Lead-doped crystals: maximum gap near the Fermi level and substitution energy from calculation

The values in the table are the maximum gap near the Fermi level and substitution energy of 12 lead-doped crystals, each calculated with r2SCAN in GPAW 26.7.0.

```
crystal     crystal structure                      defect  max. gap near the Fermi level (eV)  substitution energy (eV)
AlIn2Sb3                I-4m2  Pb-doped, cell of 30 atoms                                0.23                     1.081
Al3GaSb3As                R3m  Pb-doped, cell of 32 atoms                                0.31                     1.275
Al5B2As5P2                R3m  Pb-doped, cell of 42 atoms                                0.53                     2.779
GeTe                      R3m  Pb-doped, cell of 54 atoms                                0.62                    -0.660
Al3InP4                 P-4m2  Pb-doped, cell of 32 atoms                                1.08                     1.863
Na3ClO                  Pm-3m  Pb-doped, cell of 40 atoms                                1.51                     2.966
Sr2SnS4                  Ama2  Pb-doped, cell of 28 atoms                                2.15                     1.196
InF3                     R-3c  Pb-doped, cell of 32 atoms                                2.51                     2.880
SrCaTi2O6               I-42m  Pb-doped, cell of 40 atoms                                2.52                     4.734
CaSe                rock salt  Pb-doped, cell of 32 atoms                                2.68                     3.447
Al4Bi2O9                 Pbam  Pb-doped, cell of 30 atoms                                2.96                     1.568
BN                zinc blende  Pb-doped, cell of 54 atoms                                3.68                    16.731
```

No crystal in the table exceeded the substitution energy of Pb-doped BN, which came to 16.731 eV, and none fell below the -0.660 eV of Pb-doped GeTe. Broadly, the crystals with the larger maximum gaps near the Fermi level were also those with the higher substitution energies. A counterexample came from Pb-doped Sr2SnS4 and Pb-doped Al5B2As5P2: with 2.15 eV the maximum gap near the Fermi level of Pb-doped Sr2SnS4 was larger than the 0.53 eV of Pb-doped Al5B2As5P2, but its substitution energy of 1.196 eV was lower than 2.779 eV. The energies given were for neutral defects, measured against the pure elements as the source and sink of atoms.